# Calculated effective hole mass, band gap and effective electron mass for crystals that contain aluminium

This table gives the effective hole mass, band gap and effective electron mass of 11 crystals that contain aluminium. The values are results of calculations with mBJ in VASP. A prior relaxation with r2SCAN provided the crystal structures.

| crystal | structure | hole mass (mₑ) | band gap (eV) | electron mass (mₑ) |
|---|---|---|---|---|
| Al2Ga2Sb3As | R3m | 0.2 | 1.0 | 0.17 |
| Zn2AlAuTe4 | I-42m | 0.4 | 1.7 | 0.14 |
| Al2Ga2PN3 | Pm | 0.5 | 1.0 | 0.26 |
| AlGa2In3N6 | Cm | 0.6 | 2.0 | 0.20 |
| AlGa5N6 | R3 | 0.6 | 3.4 | 0.26 |
| Al2TeSe4 | I4/m | 1.1 | 1.9 | 0.82 |
| ScAl3B4N8 | Pm | 1.8 | 3.5 | 1.47 |
| TaAlO4 | Cmmm | 1.9 | 3.3 | 1.07 |
| ScAlGa2In4O12 | P1 | 2.0 | 3.5 | 0.36 |
| Lu3Al4InO12 | R3 | 2.4 | 5.2 | 0.57 |
| Al2Ga2SiO8 | Cm | 4.2 | 5.5 | 0.44 |

On the whole, the effective hole mass is larger where the band gap is larger. This is a tendency, not a law. Compare AlGa5N6 and Al2TeSe4. The band gap of AlGa5N6 is larger, at 3.4 eV against 1.9 eV. Yet its effective hole mass is smaller: 0.6 mₑ against 1.1 mₑ.